Using SIESTA 5.4.2 and PBE, we determined the volume per atom, density and density of states near the Fermi level of 17 crystals that contain silicon. The table summarizes these results.

| crystal | volume per atom (Å³) | density (g/cm³) | DOS within 0.2 eV of the Fermi level (states/eV per atom) |
|---|---|---|---|
| PtSi (rock salt) | 16.130 | 11.488 | 0.44 |
| PdPt2IrSi4 (Pm) | 15.092 | 11.018 | 0.25 |
| YIr2Si2 (I4/mmm) | 16.711 | 10.523 | 0.35 |
| CoWSi2 (P4/mmm) | 12.691 | 9.778 | 0.76 |
| HfSi (Cmmm) | 17.796 | 9.638 | 0.47 |
| Pd2Si (P6_3/mmc) | 14.431 | 9.241 | 0.46 |
| ZrTaSi2 (Pmmn) | 17.234 | 7.909 | 0.42 |
| Co3PdSi2Ge2 (Pm) | 13.439 | 7.485 | 0.44 |
| Mo3Si5Ge (Cm) | 14.005 | 6.599 | 0.10 |
| Ti2NiPtSi4 (Pm) | 14.994 | 6.393 | 0.37 |
| VNiSiGe (Pm) | 14.051 | 6.215 | 0.49 |
| TiNiSiGe (Pm) | 14.578 | 5.903 | 0.63 |
| LaZn3Si2 (P6/mmm) | 18.439 | 5.872 | 0.46 |
| LaSi2 (I4_1/amd) | 21.934 | 4.923 | 0.51 |
| CaNi2Si2 (I4/mmm) | 15.477 | 4.584 | 0.60 |
| ZnSiAsP (R3m) | 21.394 | 3.868 | 0.26 |
| CaSi2 (I4_1/amd) | 20.915 | 2.547 | 0.27 |

The calculations placed CoWSi2 at the top of the range in density of states near the Fermi level, with 0.76 states/eV per atom, and Mo3Si5Ge at the bottom, with 0.10 states/eV per atom. We found no systematic connection between the density of states near the Fermi level and the volume per atom here.